**Properties of crystals of space group P1: band gap and formation energy**

The table lists the band gap and formation energy of 17 crystals of space group P1, as calculated with PBE in VASP 6.6.1. The mean atomic mass was obtained from the formula, not from the calculations.

| crystal | band gap (eV) | formation energy (eV/atom) | mean atomic mass (u) |
|---|---|---|---|
| Zr3WO8 | 0.00 | -2.93 | 48.8 |
| ZrSi2SnO8 | 3.32 | -2.52 | 32.8 |
| Al5In3O12 | 2.67 | -2.38 | 33.6 |
| Al2Ga2SiGeO10 | 3.31 | -2.35 | 28.4 |
| AlInP6O18 | 4.67 | -2.22 | 23.7 |
| GaInSiGeO7 | 2.53 | -1.95 | 36.1 |
| Sn4S3O5 | 0.24 | -0.92 | 54.3 |
| Ti3GeAs4O2 | 0.00 | -0.92 | 54.8 |
| Ta5NbC2N | 0.00 | -0.72 | 115.1 |
| Ga4SeS5 | 1.41 | -0.64 | 51.8 |
| YGa9In2N12 | 1.18 | -0.40 | 46.4 |
| Al3Ga2InAs6 | 0.74 | -0.38 | 65.4 |
| AlGa2SbAs2 | 0.25 | -0.29 | 73.0 |
| CrW4MoN6 | 0.00 | -0.24 | 80.6 |
| AlGa4Sb3AsP | 0.20 | -0.23 | 77.7 |
| In7Sb3As3P | 0.00 | -0.17 | 101.8 |
| SiPb11 | 0.00 | 0.09 | 192.3 |

Crystals with a larger band gap mostly have a lower mean atomic mass. Not all crystals follow this pattern. For AlGa2SbAs2, the band gap is 0.25 eV and thus larger than the 0.00 eV of Zr3WO8, while the mean atomic mass of AlGa2SbAs2 (73.0 u) is higher than that of Zr3WO8 (48.8 u).